Overview of change in volume per atom and density of states near the Fermi level in molybdenum-doped crystals

This page collects the change in volume per atom and density of states near the Fermi level of 14 molybdenum-doped crystals, as calculated with PBEsol in the unnamed plane-wave code.

| crystal | crystal structure | defect | change in volume (%) | DOS within 0.4 eV of the Fermi level (states/eV per atom) |
|---|---|---|---|---|
| TiCrC2 | R-3m | Mo-doped, cell of 28 atoms | 1.893 | 0.511 |
| V3Pt | Pm-3n | Mo-doped, cell of 32 atoms | 0.619 | 1.227 |
| VRh | P4/mmm | Mo-doped, cell of 32 atoms | 0.561 | 1.046 |
| Rh | fcc | Mo-doped, cell of 27 atoms | 0.379 | 1.224 |
| ZrTi4N5 | I4/m | Mo-doped, cell of 40 atoms | 0.242 | 0.413 |
| ZrHfTi2N4 | I-4m2 | Mo-doped, cell of 32 atoms | 0.136 | 0.403 |
| TiRu | CsCl type | Mo-doped, cell of 32 atoms | 0.120 | 0.404 |
| WB4 | Immm | Mo-doped, +1.5% biaxial strain in the (001) plane, cell of 30 atoms | -0.048 | 0.106 |
| HfTaNbC3 | I4mm | Mo-doped, cell of 30 atoms | -0.477 | 0.316 |
| TaNbC2 | Cm | Mo-doped, cell of 24 atoms | -0.661 | 0.335 |
| Zr3HfC4 | Cmmm | Mo-doped, −2.4% biaxial strain in the (110) plane, cell of 32 atoms | -0.778 | 0.222 |
| Sn | diamond | Mo-doped, cell of 32 atoms | -1.089 | 0.193 |
| Hf3Ge2 | P4/mbm | Mo-doped, cell of 30 atoms | -1.270 | 0.575 |
| ZrHf2CN2 | I4/mmm | Mo-doped, cell of 30 atoms | -1.429 | 0.256 |

There is a general tendency here: where the change in volume per atom is larger, the density of states near the Fermi level is usually higher as well. Comparing Mo-doped WB4 and Mo-doped Hf3Ge2 shows an exception. The change in volume per atom is larger for Mo-doped WB4 (-0.048 %) than for Mo-doped Hf3Ge2 (-1.270 %). The density of states near the Fermi level, however, is lower for Mo-doped WB4 (0.106 states/eV per atom) than for Mo-doped Hf3Ge2 (0.575 states/eV per atom). Averaged over the 4 entries that contain titanium, the change in volume per atom comes to 0.598 %, against -0.419 % for the remaining crystals. Of all the entries, Mo-doped TiCrC2 comes out with the largest change in volume per atom (1.893 %) and Mo-doped ZrHf2CN2 with the smallest change in volume per atom (-1.429 %).